Calculated band gap, minimum optical phonon frequency and maximum zone-centre phonon frequency without LO shift for crystals that contain rubidium

Listed below are 12 crystals that contain rubidium. Their band gap, minimum optical phonon frequency and maximum zone-centre phonon frequency without LO shift were calculated in the unnamed plane-wave code with r2SCAN. Mean atomic mass comes from the formula alone.

| crystal | band gap (eV) | mean atomic mass (u) | min. optical phonon at Γ (cm⁻¹) | max. phonon at Γ, no LO shift (cm⁻¹) |
|---|---|---|---|---|
| RbSn2AsBr2 (P-6m2) | 0.0 | 93 | 39 | 158.9 |
| RbCuSe (half-Heusler) | 0.2 | 76 | −69 | 163.2 |
| Rb3As (P6_3/mmc) | 0.2 | 83 | 36 | 101.8 |
| Rb5CuSe3 (P-62m) | 0.6 | 81 | 16 | 173.9 |
| RbAgSe (half-Heusler) | 0.8 | 91 | 17 | 149.3 |
| Rb2PtC2 (P-3m1) | 1.2 | 78 | 38 | 1826.0 |
| RbInTe2 (I4/mcm) | 1.5 | 114 | 48 | 185.5 |
| RbK2Mn2F7 (I4/mmm) | 2.3 | 34 | 62 | 405.5 |
| Rb2SnO2 (P2_12_12_1) | 2.5 | 64 | 31 | 620.4 |
| RbTaO3 (Amm2) | 2.8 | 63 | 41 | 541.4 |
| RbZnF3 (cubic perovskite) | 4.7 | 42 | 124 | 374.4 |
| RbPF6 (R-3) | 8.6 | 29 | 62 | 804.9 |

On the whole, the larger the band gap, the higher the maximum zone-centre phonon frequency without LO shift. An exception is RbZnF3: its band gap is larger than that of Rb2PtC2 (4.7 eV against 1.2 eV), yet its maximum zone-centre phonon frequency without LO shift is lower (374.4 cm⁻¹ against 1826.0 cm⁻¹). Averaged over the 3 crystals that contain fluorine, band gap is 5.2 eV. The remaining crystals average 1.1 eV.

Phonon frequencies listed as negative are imaginary. Where they occur, the structure is not stable in this form.